**Density and volume per atom of crystals of space group I4/m: calculated values**

For 17 crystals of space group I4/m I computed the density and volume per atom with PBE in VASP. The table gives the results.

```
crystal  density (g/cm³)  volume per atom (Å³)
TaW4                  18                 16.91
TaGe4                  9                 17.24
LiH2                   0                 11.33
Sb5S2                  6                 26.45
TaBr5                  4                 41.55
Al4Cu                  4                 15.46
Li4SiS4                2                 19.41
W5C                   18                 14.55
Si4C                   3                 12.44
Na2H5                  1                 14.58
AsSe4                  5                 25.96
ScAl4                  3                 17.67
Y5F                    5                 27.18
Rh4Ir                 14                 14.11
ZrC4                   5                  9.79
Sn4P                   7                 25.53
In4Ru                  9                 21.15
```

TaBr5 has the largest volume per atom in the table (41.55 Å³), and ZrC4 has the smallest volume per atom (9.79 Å³). There is no clear pattern connecting the density with the volume per atom in these data.

Throughout, density means mean atomic mass over volume per atom. In u and Å³, the factor 1.6605 converts the result to g/cm³. The volume per atom hardly separates TaW4 (16.91 Å³) from TaGe4 (17.24 Å³), but the density does, at 18 g/cm³ and 9 g/cm³. I expect the PBE densities to be slightly low, since PBE usually overestimates volumes a little.